## Numerical experiment: electron affinity, ionisation energy, mean nearest-neighbour distance and minimum direct gap of films with (101) faces

Recorded below are the electron affinity, ionisation energy, mean nearest-neighbour distance and minimum direct gap of 11 films with (101) faces. Every value was calculated with r2SCAN using the unnamed code.

| crystal | crystal structure | film | electron affinity (eV) | ionisation energy (eV) | mean nearest-neighbour distance (Å) | minimum direct gap (eV) |
|---|---|---|---|---|---|---|
| Mg4SiGe(101) | P4/mmm | 7.2 Å | 2.5 | 3.446 | 2.709 | 1.0 |
| SrAlGaSe4(101) | P4/nbm | 12.0 Å | 3.7 | 5.998 | 2.467 | 2.3 |
| LiCuS(101) | P4_2/mmc | 6.4 Å | 2.3 | 3.553 | 2.324 | 1.2 |
| Bi2TeO2(101) | I4/mmm | 3.8 Å | 3.6 | 4.677 | 2.303 | 1.6 |
| LaZnPO(101) | P4/nmm | 3.6 Å | 2.0 | 4.074 | 2.283 | 2.1 |
| HfO2(101) | P4_2/nmc | 11.7 Å | 2.3 | 7.045 | 2.059 | 4.9 |
| Sr3Al2O6(101) | I4/mmm | 11.0 Å | 1.8 | 4.587 | 2.022 | 3.5 |
| LaNbO4(101) | I4_1/a | 9.7 Å | 0.9 | 5.520 | 1.947 | 4.7 |
| TiO2(101) | I4_1/amd | 3.5 Å | 4.6 | 8.153 | 1.830 | 3.8 |
| SrB2C2(101) | I4/mcm | 8.9 Å | 3.0 | 3.573 | 1.736 | 0.6 |
| GeO2(101) | rutile | 4.8 Å | 4.4 | 8.548 | 1.733 | 4.2 |

Sorting the table by minimum direct gap shows the ionisation energy increasing for the most part. The tendency fails for HfO2(101) relative to GeO2(101): the minimum direct gap is larger for HfO2(101) (4.9 eV, as against 4.2 eV), whereas the ionisation energy is lower (7.045 eV, as against 8.548 eV). LaNbO4(101) and TiO2(101) likewise depart from the tendency. With 4.7 eV against 3.8 eV, LaNbO4(101) has the larger minimum direct gap, but its ionisation energy (5.520 eV) is lower than that of TiO2(101) (8.153 eV). Of the crystals in the table, GeO2(101) has the highest ionisation energy, at 8.548 eV, and Mg4SiGe(101) the lowest, at 3.446 eV.